**Crystals that contain zirconium: volume per atom and band gap**

Here we look at 17 crystals that contain zirconium. Their volume per atom and band gap were calculated with TM in VASP 6.6.1 and are given in the table.

<table>
<tr><th>crystal</th><th>structure</th><th>volume per atom (Å³)</th><th>band gap (eV)</th></tr>
<tr><td>ZrNbN2</td><td>P4/mmm</td><td>11.33</td><td>0.0</td></tr>
<tr><td>Zr3W2N5</td><td>P-6m2</td><td>11.33</td><td>0.0</td></tr>
<tr><td>ZrTa3C4</td><td>Pm-3m</td><td>11.41</td><td>0.0</td></tr>
<tr><td>ZrN</td><td>rock salt</td><td>12.01</td><td>0.0</td></tr>
<tr><td>ZrTaCo4Si4</td><td>Cmmm</td><td>12.77</td><td>0.0</td></tr>
<tr><td>ZrTiPb2O6</td><td>P4/mmm</td><td>13.40</td><td>1.7</td></tr>
<tr><td>Ba2ZrTiO6</td><td>Fm-3m</td><td>13.78</td><td>2.5</td></tr>
<tr><td>ZrGeO3</td><td>cubic perovskite</td><td>13.89</td><td>1.4</td></tr>
<tr><td>BaZrO3</td><td>cubic perovskite</td><td>14.89</td><td>3.3</td></tr>
<tr><td>ZrTiSi4</td><td>Amm2</td><td>15.11</td><td>0.0</td></tr>
<tr><td>Ba2ZrPbO6</td><td>Fm-3m</td><td>15.33</td><td>2.5</td></tr>
<tr><td>Zr3C2</td><td>R-3m</td><td>15.48</td><td>0.0</td></tr>
<tr><td>MgZrAlIr</td><td>F-43m</td><td>16.37</td><td>1.0</td></tr>
<tr><td>Zr3WSi2</td><td>Fmm2</td><td>17.55</td><td>0.0</td></tr>
<tr><td>ZrTaSi</td><td>P4/nmm</td><td>17.92</td><td>0.0</td></tr>
<tr><td>ZrAu</td><td>P4/nmm</td><td>19.55</td><td>0.0</td></tr>
<tr><td>Ba2ZrTiS6</td><td>Fm-3m</td><td>23.51</td><td>0.1</td></tr>
</table>

The volume per atom is almost identical for BaZrO3 and ZrTiSi4, 14.89 Å³ against 15.11 Å³, yet their band gaps differ clearly, 3.3 eV against 0.0 eV. Knowing the volume per atom of a crystal here tells us little about its band gap. Averaged over the 3 crystals that contain nitrogen, the volume per atom is 11.56 Å³. For the rest it is 15.78 Å³.